### Fluorine-doped crystals: change in volume per atom, maximum gap near the Fermi level and distance to the site's neighbours

CP2K 2026.2 calculations with PBE gave the change in volume per atom, maximum gap near the Fermi level and distance to the site's neighbours of the 8 fluorine-doped crystals set out in the table.

```
crystal,crystal structure,defect,change in volume (%),max. gap near the Fermi level (eV),mean distance to neighbours (Å)
La2O3,P-3m1,"F-doped, cell of 30 atoms",0.479,3.797,2.53
LuY2ScO6,P3m1,"F-doped, cell of 30 atoms",1.134,3.822,2.35
Mg3CdO4,P4/mmm,"F-doped, −1% biaxial strain in the (001) plane, cell of 32 atoms",2.829,0.433,2.33
Ca4P2O,Fmmm,"F-doped, +1.5% biaxial strain in the (110) plane, cell of 35 atoms",0.311,1.384,2.31
Ag4SO,P-43m,"F-doped, cell of 24 atoms",3.118,0.241,2.29
W3MoO12,Amm2,"F-doped, cell of 32 atoms",-0.863,0.373,2.02
CsAlO2,Fd-3m,"F-doped, cell of 32 atoms",2.488,3.788,1.96
SiGeO4,C2,"F-doped, cell of 36 atoms",3.244,3.814,1.81
```

For maximum gap near the Fermi level, the extremes are F-doped LuY2ScO6 at 3.822 eV and F-doped Ag4SO at 0.241 eV, the former being the largest and the latter the smallest in the set. As far as this table goes, knowing the maximum gap near the Fermi level of a crystal tells one little about its distance to the site's neighbours. Maximum gap near the Fermi level hardly separates F-doped La2O3 from F-doped SiGeO4 (3.797 eV and 3.814 eV), whereas distance to the site's neighbours does so clearly (2.53 Å and 1.81 Å).